Calculated elastic constant C44 and band gap of crystals that contain copper

The table below lists the elastic constant C44 and band gap of 6 crystals that contain copper. All values were calculated with PBE in the unnamed plane-wave code.

| crystal | structure | C44 (GPa) | band gap (eV) |
|---|---|---|---|
| Ti2CuAg | P4mm | 83 | 0.00 |
| BaLaCu2O6 | P4/mmm | 73 | 0.00 |
| YCu | CsCl type | 37 | 0.00 |
| AlCuSiSe4 | I-4 | 34 | 1.66 |
| ScAlCu2O4 | P-3m1 | 28 | 1.78 |
| GaInCu2O4 | P-6m2 | 24 | 0.32 |

Crystals with a higher elastic constant C44 mostly have a smaller band gap, though this is a tendency and not a strict rule. Compare AlCuSiSe4 with GaInCu2O4. Although AlCuSiSe4 has the higher elastic constant C44 (34 GPa versus 24 GPa), its band gap of 1.66 eV is larger than the 0.32 eV of GaInCu2O4.